The table below gives the band gaps of 9 crystals that contain oxygen, calculated with r2SCANh in the unnamed plane-wave code. The crystal structures were relaxed beforehand with a different method, PBEsol. The mean atomic mass in the table is not a calculated result. It follows directly from the chemical formula.

```
crystal    structure  band gap (eV)  mean atomic mass (u)
TiO2            Pbcn            3.9                 26.62
SiO2          P3_221            7.4                 20.03
GeO2        P4_2/mnm            3.3                 34.88
Ce2CdSnO6         R3            1.5                 60.74
Ba2TiPbO6       Amm2            1.6                 62.57
ScGaO3          R-3c            4.7                 32.54
MgZnO2          C2/c            3.9                 30.42
La2ScAlO6     P2_1/c            5.9                 44.58
TiO2            C2/c            5.0                 26.62
```

The largest band gap in the table belongs to SiO2, at 7.4 eV, and the smallest to Ce2CdSnO6, at 1.5 eV. Compare mean atomic mass and band gap and you find that the higher the mean atomic mass, the smaller the band gap, in most but not all cases. The tendency does not hold everywhere. Take La2ScAlO6 and TiO2 (Pbcn): La2ScAlO6 has the higher mean atomic mass, 44.58 u against 26.62 u, but its band gap of 5.9 eV is larger than the 3.9 eV of TiO2 (Pbcn).

Not every crystal in this list is necessarily one that can be made. Calculations like these do not decide that, and some of the crystals exist only on paper.